Formation energy, density and mean nearest-neighbour distance of crystals of space group P6/mmm that contain cadmium

In this experiment 6 crystals of space group P6/mmm that contain cadmium were calculated with PBEsol in GPAW 26.7.0, and their formation energy, density and mean nearest-neighbour distance are set out below. Unlike the other quantities, the mean atomic mass requires no calculation beyond the formula.

| crystal | formation energy (eV/atom) | density (g/cm³) | mean nearest-neighbour distance (Å) | mean atomic mass (u) |
|---|---|---|---|---|
| MgCdC12 | 0.1688 | 2.8 | 1.652 | 20 |
| LiCdC12 | 0.0404 | 2.6 | 1.658 | 19 |
| NaCdC12 | 0.0608 | 2.6 | 1.676 | 20 |
| CdAgC12 | 0.2300 | 3.0 | 1.713 | 26 |
| Zn2Cd | 0.1146 | 8.0 | 2.659 | 81 |
| CaCd2 | −0.3421 | 5.9 | 3.005 | 88 |

Sorting the table by mean nearest-neighbour distance shows the mean atomic mass increasing for the most part. LiCdC12 and MgCdC12 do not fit the pattern. With 1.658 Å, LiCdC12 has a larger mean nearest-neighbour distance than MgCdC12 with 1.652 Å, yet the mean atomic mass of LiCdC12 (19 u) is lower than that of MgCdC12 (20 u). Of the crystals in the table, CaCd2 has the largest mean nearest-neighbour distance, at 3.005 Å, and MgCdC12 the smallest, at 1.652 Å.